Below are the band gaps of 7 crystals that contain germanium. The calculations used LDA as implemented in Quantum ESPRESSO. Before the calculations, each structure was relaxed using r2SCAN. Mean atomic masses need no calculation of the kind above. They are read off the chemical formula.

\begin{tabular}{lrrr}
\hline
crystal & structure & band gap (eV) & mean atomic mass (u) \\
\hline
SiGe & zinc blende & 0.476 & 50.36 \\
GeSn5N8 & F-43m & 0.404 & 55.59 \\
SiGeO4 & P6\_3mc & 4.274 & 27.45 \\
SiGeO4 & I-4 & 4.728 & 27.45 \\
BaGeO3 & P2\_12\_12\_1 & 3.578 & 51.59 \\
Ni2Ge & P6\_3/mmc & 0.000 & 63.34 \\
Ge3Pb & P3m1 & 0.000 & 106.27 \\
\hline
\end{tabular}

The mean band gap is 4.193 eV among the 3 crystals that contain oxygen and 0.220 eV among the rest. There is a tendency for the mean atomic mass to be lower when the band gap is larger. BaGeO3 and SiGe run counter to this tendency. The band gap of BaGeO3 (3.578 eV) exceeds that of SiGe (0.476 eV), whereas the mean atomic mass of BaGeO3 (51.59 u) is higher than that of SiGe (50.36 u).